**The density of states near the Fermi level, basal-plane Drude plasma energy, formation energy and basal-plane product of resistivity and mean free path of crystals that contain tantalum**

In the table I have put together the density of states near the Fermi level, basal-plane Drude plasma energy, formation energy and basal-plane product of resistivity and mean free path of 10 crystals that contain tantalum. I calculated every value myself in VASP at the PBEsol level. Calculations of this kind say nothing about whether all of these crystals can be made, and a few of them have only been described on paper.

| crystal | DOS within 0.2 eV of the Fermi level (states/eV per atom) | basal-plane Drude plasma energy (eV) | formation energy (eV/atom) | basal-plane product of resistivity and mean free path (×10⁻¹⁶ Ω m²) |
|---|---|---|---|---|
| TaNbC (P3m1) | 0.301 | 2.9 | -0.6095 | 28.2 |
| Ta2Al3Pt (R-3m) | 0.437 | 3.8 | -0.5971 | 16.4 |
| HfTaV2Ge2 (P4mm) | 0.405 | 3.9 | -0.5564 | 14.5 |
| Ta2Be (I4/mcm) | 0.699 | 3.9 | -0.1481 | 13.4 |
| HfTaNbSi3 (I4mm) | 0.608 | 4.8 | -0.2995 | 10.7 |
| TaVN (P3m1) | 0.463 | 4.9 | -0.9804 | 10.5 |
| ZrTa2C3 (P-3m1) | 0.287 | 6.3 | -0.7919 | 10.1 |
| TaVWC2 (R3m) | 0.603 | 5.1 | -0.4127 | 8.9 |
| Ta3Pd2 (I4/mmm) | 0.685 | 5.7 | -0.3049 | 7.7 |
| TaAu3 (P4/mmm) | 0.526 | 7.2 | -0.1001 | 7.3 |

The density of states near the Fermi level ranges from 0.287 states/eV per atom for ZrTa2C3 to 0.699 states/eV per atom for Ta2Be. As far as I can see, the density of states near the Fermi level tends to be higher where the formation energy is higher, with some exceptions. An example that breaks the pattern is TaAu3 compared with Ta3Pd2. Its formation energy (-0.1001 eV/atom) is higher than that of Ta3Pd2 (-0.3049 eV/atom), and still its density of states near the Fermi level (0.526 states/eV per atom) is lower than the 0.685 states/eV per atom of Ta3Pd2. TaNbC is another exception: its formation energy is higher than that of TaVN (-0.6095 eV/atom against -0.9804 eV/atom), but its density of states near the Fermi level is lower (0.301 states/eV per atom against 0.463 states/eV per atom).